The following data cover 11 point defects in crystals that contain cadmium. Their distance to the site's neighbours and change in volume per atom were calculated with MACE-MPA-0, using MACE.

```
crystal     crystal structure                      defect  mean distance to neighbours (Å)  change in volume (%)
Cd2HgS3                  P3m1  Cu-doped, cell of 24 atoms                            2.336                −3.100
CdFeO2                   R-3m                       25% N                            2.260                −2.173
CdO                 rock salt                    12.5% Cr                            2.170                −1.759
CdAg                CsCl type                      25% Li                            2.921                −1.014
MgZn3Cd2O6               P3m1                    11.1% Al                            1.820                −0.775
In2CdO4                spinel                    6.25% Mg                            2.160                −0.769
MgZn6CdO8                  Cm                    5.56% Al                            1.817                −0.379
MgZnCd2S4                P3m1  Fe-doped, cell of 32 atoms                            2.392                −0.221
Mg2CdSe2S              Cmc2_1                    8.33% As                            2.562                 0.723
CdSnO3                    R32                     16.7% N                            2.181                 1.195
CdS                  wurtzite                    12.5% Br                            2.868                 3.232
```

The change in volume per atom ranges from −3.100 % for Cu-doped Cd2HgS3 to 3.232 % for CdS with 12.5% Br. In this table the distance to the site's neighbours and the change in volume per atom show no clear relation.